## Table of crystals that contain iron with volume per atom and density of states near the Fermi level

The table lists volume per atom and density of states near the Fermi level for 18 crystals that contain iron. We compute all values with r2SCAN in VASP.

\begin{tabular}{lrrr}
\hline
crystal & structure & volume per atom (Å³) & DOS within 0.2 eV of the Fermi level (states/eV per atom) \\
\hline
Fe3C & R-3c & 10.21 & 0.498 \\
FeCoNi2 & P-3m1 & 10.89 & 0.910 \\
BaFeO3 & cubic perovskite & 12.24 & 0.131 \\
Mn5FeSi2 & Amm2 & 12.52 & 0.659 \\
GaFe & CsCl type & 12.67 & 0.993 \\
TiFe & CsCl type & 12.69 & 0.202 \\
Mn2Zn4FePt & Pmmm & 13.79 & 0.426 \\
FeMo & P4/nmm & 13.84 & 0.645 \\
FePdSi4 & R-3m & 14.16 & 0.300 \\
BaY2FeO6 & R-3 & 14.82 & 0.467 \\
ZrInFeCo & F-43m & 15.02 & 0.222 \\
ThFe2Si2 & I4/mmm & 15.55 & 0.595 \\
InFeAsN & P3m1 & 16.07 & 0.486 \\
CaFe2As2 & I4/mmm & 16.22 & 0.432 \\
SrFe2P2 & I4/mmm & 16.35 & 0.473 \\
Sc2Al4FeGe2 & I4/mmm & 16.94 & 0.411 \\
SrFe2As2 & I4/mmm & 17.99 & 0.577 \\
Zr6FeTeS & P-6 & 19.72 & 0.763 \\
\hline
\end{tabular}

We find no clear link between the volume per atom and the density of states near the Fermi level for these crystals. Averaged over the 3 crystals that contain arsenic, the volume per atom is 16.76 Å³, against 14.09 Å³ for the rest. The volume per atom hardly separates GaFe (12.67 Å³) from TiFe (12.69 Å³). The density of states near the Fermi level does, with 0.993 states/eV per atom against 0.202 states/eV per atom.